Calculated band gap and electron affinity for 8 films with (11-20) faces that contain sulfur. Method r2SCAN, program VASP 6.6.1. Geometry from a prior relaxation with PBEsol.

```
crystal           crystal structure                    film  band gap (eV)  electron affinity (eV)
Ge4SnTe4S(11-20)                R3m                   4.2 Å            0.8                    3.88
MgCdTeS(11-20)                    –  8 Å, Te at the surface            1.8                    3.51
ZnHgS2(11-20)                     –   8 Å, S at the surface            1.8                    4.31
KGdS2(11-20)                   R-3m                   6.1 Å            1.9                    2.45
Cd5SeS4(11-20)                  R3m                   6.2 Å            2.1                    3.91
CdZnS2(11-20)                     –   8 Å, S at the surface            2.7                    3.71
Zn4TeS3(11-20)                 P3m1                   3.9 Å            3.4                    2.76
Y3Al3S2O7(11-20)                  –   8 Å, S at the surface            3.6                    4.19
```

Of all entries, ZnHgS2(11-20) has the largest electron affinity and KGdS2(11-20) the smallest (4.31 eV and 2.45 eV). Band gap versus electron affinity: no discernible pattern. The electron affinity of Ge4SnTe4S(11-20) (3.88 eV) is close to that of Cd5SeS4(11-20) (3.91 eV), but their band gap values are 0.8 eV and 2.1 eV.